**Crystals of space group R-3m and their calculated shear modulus, density of states near the Fermi level and band gap**

Listed below are the calculated shear modulus, density of states near the Fermi level and band gap of 6 crystals of space group R-3m. The calculations were done with AM05 in SIESTA 5.4.2. The mean atomic mass in the table is not a result of the calculations. It follows directly from the chemical formula.

| crystal | shear modulus (GPa) | mean atomic mass (u) | DOS within 0.2 eV of the Fermi level (states/eV per atom) | band gap (eV) |
|---|---|---|---|---|
| Cd2NF | 33 | 64.46 | 0.15 | 0.000 |
| AlNi | 71 | 42.84 | 0.41 | 0.000 |
| Zr2BC | 118 | 51.32 | 0.42 | 0.000 |
| SrLa | 11 | 113.27 | 1.68 | 0.000 |
| MgSn2As2 | 30 | 82.31 | 0.25 | 0.000 |
| MgSn2Bi2 | 19 | 135.94 | 0.36 | 0.000 |

In most cases, a higher shear modulus goes together with a lower mean atomic mass. A comparison of Zr2BC with AlNi runs against this tendency: Zr2BC has a higher shear modulus (118 GPa against 71 GPa), and yet its mean atomic mass, 51.32 u, is higher than the 42.84 u of AlNi.